Listed below are 7 crystals that contain aluminium together with their band gap and effective electron mass. The values come from vdW-DF-C09 calculations performed in SIESTA. Structural relaxation was carried out beforehand with PBEsol, and the resulting structures were used without further change. The mean atomic mass given in the table is derived from the composition alone.

```
crystal,band gap (eV),mean atomic mass (u),electron mass (mₑ)
ScAlInN3 (C2/c),2.0,38,0.60
AlInP2 (P-4m2),1.5,51,0.31
AlGaCu2O4 (P-31m),1.5,36,0.55
GaAlP2 (P-4m2),1.5,40,0.43
AlInAs2 (Pmc2_1),0.9,73,0.06
Ba2TaAlO6 (P4/mmm),0.8,58,0.40
AlIn3As2P2 (Cm),0.7,73,0.06
```

Crystals with a higher mean atomic mass tend to have a smaller band gap, although the trend is not without exceptions. ScAlInN3 and AlGaCu2O4 run counter to this tendency. ScAlInN3 has the higher mean atomic mass of the two, 38 u against 36 u, but a larger band gap, 2.0 eV against 1.5 eV.